Calculated with vdW-DF-cx in SIESTA, the formation energy, volume per atom and density of 16 crystals of space group P-3m1 are listed here.

| crystal | formation energy (eV/atom) | volume per atom (Å³) | density (g/cm³) |
|---|---|---|---|
| GeBi4Te7 | -0.2232 | 32.83 | 7.6 |
| Bi2S | -0.2515 | 29.20 | 8.5 |
| ZnSn2Te3 | -0.2606 | 29.17 | 6.5 |
| Hf2TiTe6 | -0.7985 | 28.58 | 7.6 |
| Ga2TeSe | -0.4402 | 27.61 | 5.2 |
| InAuSn2 | -0.0373 | 26.36 | 8.6 |
| MoTeSe | -0.4086 | 22.96 | 7.3 |
| Hf3Se2S4 | -1.6784 | 22.61 | 6.7 |
| In2Au3 | -0.1053 | 21.18 | 12.9 |
| Sc2Ge2S5 | -1.3746 | 20.59 | 3.5 |
| TaWS4 | -1.2504 | 18.22 | 7.5 |
| NbWS4 | -1.2593 | 18.21 | 6.2 |
| MgBe2As2 | -0.3339 | 16.11 | 4.0 |
| InCu2 | 0.2947 | 15.50 | 8.6 |
| Cu2Ir | 0.0760 | 12.62 | 14.0 |
| GaInCu2O4 | -1.2617 | 12.57 | 6.2 |

Broadly, formation energy rises with density. Hf3Se2S4 and MgBe2As2 go against this tendency. The density of Hf3Se2S4 is 6.7 g/cm³ and that of MgBe2As2 is 4.0 g/cm³, but the formation energy of Hf3Se2S4, -1.6784 eV/atom, is lower than that of MgBe2As2, -0.3339 eV/atom.

Mean density: 9.6 g/cm³ for the 3 crystals that contain copper, 7.1 g/cm³ for the others. GeBi4Te7 and TaWS4 have nearly the same density, 7.6 g/cm³ and 7.5 g/cm³, but clearly different formation energies, -0.2232 eV/atom and -1.2504 eV/atom. The density is highest for Cu2Ir and lowest for Sc2Ge2S5.